Comparison of crystals that contain barium by density and volume per atom

For 8 crystals that contain barium, the table gives the density and volume per atom. These are calculated values, obtained with r2SCAN+D4 in the unnamed code.

| crystal | structure | density (g/cm³) | volume per atom (Å³) |
|---|---|---|---|
| Ba2LuCu3O6 | P4/mmm | 7.08 | 14.40 |
| BaS2 | C2/c | 3.79 | 29.41 |
| BaNa2Si4 | Ima2 | 2.70 | 25.96 |
| BaCaO4 | P2_1/c | 4.46 | 14.99 |
| Ba2Sr2P2O | I4/mmm | 4.43 | 28.29 |
| Cs2BaSi4 | Ima2 | 3.49 | 35.06 |
| K2BaSi4 | Ima2 | 2.57 | 30.23 |
| Ba4Cu2Se3O3 | Cm | 5.68 | 23.43 |

The highest density in the table belongs to Ba2LuCu3O6, at 7.08 g/cm³. At the other end, K2BaSi4 has the lowest density, at 2.57 g/cm³. Looking down the table, you will see that a lower density mostly comes with a larger volume per atom, although not in every case. There are exceptions, BaS2 among them. Its volume per atom (29.41 Å³) is larger than that of BaNa2Si4 (25.96 Å³), while its density (3.79 g/cm³) is higher than that of BaNa2Si4 (2.70 g/cm³). The mean atomic mass of BaS2 is 67.15 u, that of BaNa2Si4 only 42.24 u. This is why BaS2 ends up denser although it has the larger volume per atom, since density is mass per atom over volume per atom. A mean density of 5.41 g/cm³ is found for the 4 crystals that contain oxygen, against 3.14 g/cm³ for the remaining ones.